The 8 crystals of three elements in the table below were treated with PBEsol in CP2K, and their calculated band gap and maximum atomic spin moment are listed. Prior to these calculations, all structures were relaxed with HSE06. It should be borne in mind that the mean atomic mass is determined by the formula and not by the calculations.

```
crystal	structure	band gap (eV)	max. spin moment of an atom (μB)	mean atomic mass (u)
La2NiSe4	I4/mmm	0.0	0.51	93
La2NiS4	I4/mmm	0.0	0.61	66
Y2NiO4	I4/mmm	0.4	1.23	43
MnZnF6	Fm-3m	1.6	2.89	29
MgMnF6	Fm-3m	2.1	2.82	24
CaMnF6	Fm-3m	2.6	2.84	26
BaMnF6	Fm-3m	2.7	2.89	38
SrMnF6	Fm-3m	2.7	2.86	32
```

The maximum atomic spin moment grows with each step down the group in the series MgMnF6 2.82 μB, CaMnF6 2.84 μB, SrMnF6 2.86 μB, BaMnF6 2.89 μB, in which all other elements are kept the same. Crystals with a larger band gap generally have a larger maximum atomic spin moment as well. The comparison of CaMnF6 with MnZnF6 runs counter to this trend. Although CaMnF6 has the larger band gap of the two (2.6 eV against 1.6 eV), its maximum atomic spin moment is smaller (2.84 μB against 2.89 μB).